Listed below are 8 films that contain aluminium with their surface energy and mean nearest-neighbour distance. All values were computed with PET-OMAD-S using UPET.

| crystal | crystal structure | film | surface energy (J/m²) | mean nearest-neighbour distance (Å) |
|---|---|---|---|---|
| Al5SbAs3P(010) | Cm | 6.1 Å | 0.791 | 2.43 |
| Al2GaAsP2(010) | Imm2 | 9.8 Å | 0.885 | 2.36 |
| Al2Pt(111) | antifluorite | 3.4 Å | 1.185 | 2.48 |
| ScAlN2(110) | P4/mmm | 4.3 Å | 1.211 | 2.04 |
| TaAlO4(110) | I4_1md | 6.9 Å | 1.299 | 1.87 |
| AlBPN(11-20) | P3m1 | 9.5 Å | 1.439 | 1.72 |
| TiAl4Mo(001) | C2/m | 6.0 Å | 1.802 | 2.67 |
| TiTaAl4(010) | Amm2 | 3.9 Å | 1.942 | 2.71 |

No clear relation between mean nearest-neighbour distance and surface energy appears in this table. The surface energy is highest for TiTaAl4(010) and lowest for Al5SbAs3P(010), at 1.942 J/m² and 0.791 J/m² respectively. Within the table, the 3 crystals that contain phosphorus show a mean surface energy of 1.038 J/m², compared with 1.488 J/m² for those that do not.